For 6 films that contain cobalt I computed the net spin moment per atom and density of states near the Fermi level with HISS. The calculations were carried out in the unnamed plane-wave code, and the table summarizes the results. The structures used here had been relaxed with PBEsol in advance.

| crystal | crystal structure | film | net moment per atom (μB) | DOS within 0.2 eV of the Fermi level (states/eV per atom) |
|---|---|---|---|---|
| Mn2GaCo(110) | F-43m | 6.0 Å | 2.33 | 0.19 |
| Fe2Co3(0001) | – | 10 Å, Fe at the surface | 2.29 | 0.28 |
| Co3Rh2(0001) | – | 10 Å, Rh at the surface | 1.34 | 0.28 |
| Co3Ir2(0001) | – | 10 Å, Ir at the surface | 1.22 | 0.25 |
| Al4Co3Ni2Ru3(100) | P2/m | 12.1 Å | 0.81 | 0.21 |
| Al3Co3Cu3Ir(11-20) | – | 8 Å, Co at the surface | 0.57 | 0.26 |

I see no systematic connection between the density of states near the Fermi level and the net spin moment per atom in these data.